Surface energy and work function of films with (0001) faces

The table below lists the surface energy and work function of 15 films with (0001) faces, calculated with PBEsol in Quantum ESPRESSO.

| crystal | crystal structure | film | surface energy (J/m²) | work function (eV) |
|---|---|---|---|---|
| Ru(0001) | hcp | 8.5 Å | 3.030 | 5.166 |
| Co(0001) | P6_3/mmc | 4.0 Å | 2.449 | 5.150 |
| VSi2(0001) | P6_222 | 8.4 Å | 2.415 | 4.196 |
| CoIr2(0001) | CdI2 type | 6.4 Å | 2.251 | 5.580 |
| WSi2(0001) | P6_222 | 8.8 Å | 2.222 | 4.359 |
| TaGe2(0001) | P6_222 | 6.7 Å | 2.070 | 4.383 |
| Cu(0001) | P6_3/mmc | 14.5 Å | 1.633 | 4.969 |
| Ti3S4(0001) | P6_3/m | 6.7 Å | 1.083 | 4.730 |
| Ag3Au(0001) | P6_3/mmc | 7.0 Å | 1.035 | 4.868 |
| Ag(0001) | hcp | 18.8 Å | 1.006 | 4.622 |
| Al(0001) | hcp | 11.7 Å | 0.899 | 4.181 |
| MgCd3(0001) | P6_3/mmc | 7.5 Å | 0.577 | 4.080 |
| Zn(0001) | hcp | 7.0 Å | 0.523 | 4.343 |
| Li(0001) | hcp | 20.0 Å | 0.522 | 3.283 |
| In(0001) | P6_3/mmc | 8.1 Å | 0.394 | 3.971 |

In most cases, the crystal with the larger work function also has the higher surface energy. Compare Ag3Au(0001) and VSi2(0001): Ag3Au(0001) has a larger work function, 4.868 eV against 4.196 eV, and still its surface energy of 1.035 J/m² is lower than the 2.415 J/m² of VSi2(0001). The tendency also fails for Ti3S4(0001) and WSi2(0001). Although the work function of Ti3S4(0001) (4.730 eV) is larger than that of WSi2(0001) (4.359 eV), the surface energy of Ti3S4(0001) (1.083 J/m²) is lower than that of WSi2(0001) (2.222 J/m²).